Table of effective electron mass and band gap for crystals of three elements

The values below are calculated, not measured. They give the effective electron mass and band gap of 13 crystals of three elements, from PBE+D3(BJ) runs in VASP. The structures used here come from an earlier relaxation with PBE. The mean atomic mass is not a calculated result. It follows from the formula.

```
crystal,structure,mean atomic mass (u),electron mass (mₑ),band gap (eV)
NaLiSe2,P3m1,47.0,0.21,0.3
InCu7O4,C2/m,52.0,0.23,0.5
Al3SbAs2,Pm,58.8,0.12,0.9
Al4AsP3,R3m,34.5,0.33,1.3
AuBS2,I-42d,68.0,0.21,1.3
LiAgF2,R-3m,38.2,1.06,1.9
Mg4CdO5,I4/m,29.0,0.29,2.3
Si5SnC6,P31m,27.6,0.40,2.5
AlBiO3,R-3c,56.8,0.47,2.5
Al3PN2,Cmc2_1,23.3,0.39,2.5
Li6CdCl8,Fm-3m,29.2,0.49,4.2
LuAl3O6,R-3,35.2,0.39,4.7
SiCO4,C222_1,17.3,0.57,6.3
```

As a rule, the band gap is larger where the effective electron mass is larger. The rule does not always hold. Compare LiAgF2 and LuAl3O6: effective electron mass 1.06 mₑ and 0.39 mₑ, band gap 1.9 eV and 4.7 eV. Here the crystal with the larger effective electron mass has the smaller band gap, against the trend. Group the crystals that contain lithium. There are 3 of them, with a mean effective electron mass of 0.59 mₑ. The others average 0.34 mₑ.